This table gives calculated maximum shift of a host atom, outward shift of the neighbours and defect formation energy for 7 point defects in crystals that contain tin. The method is MACE-MPA-0, and the program is MACE.

| crystal | crystal structure | defect | max. shift of a host atom (Å) | mean outward shift of neighbours (Å) | defect formation energy (eV) |
|---|---|---|---|---|---|
| Ba2TaSnO6 | P4/mmm | Ta-on-Sn antisite, cell of 40 atoms | 0.2 | −0.096 | −2.927 |
| SiGeSn2 | R3m | Sn-on-Si antisite, cell of 28 atoms | 0.2 | 0.167 | 0.011 |
| Ge7Sn | Pmm2 | Sn-on-Ge antisite (site 3 of 7), cell of 32 atoms | 0.1 | 0.116 | 0.293 |
| Si5Ge6Sn | Pmm2 | Sn-on-Ge antisite (site 4 of 4), cell of 24 atoms | 0.2 | 0.136 | 0.351 |
| BaSnO3 | Cmmm | O vacancy (site 2 of 2), −1.2% biaxial strain in the (110) plane, cell of 29 atoms | 0.2 | −0.019 | 3.908 |
| Cd2SnO4 | Imma | Cd vacancy (6-fold site), cell of 27 atoms | 0.1 | 0.082 | 4.698 |
| TiSn3O8 | Cmmm | Sn vacancy (site 2 of 2), cell of 23 atoms | 0.2 | 0.145 | 11.053 |

No clear connection between the defect formation energy and the outward shift of the neighbours appears among these crystals. Of all entries, the Sn vacancy in TiSn3O8 shows the highest defect formation energy and the Ta-on-Sn antisite in Ba2TaSnO6 the lowest defect formation energy.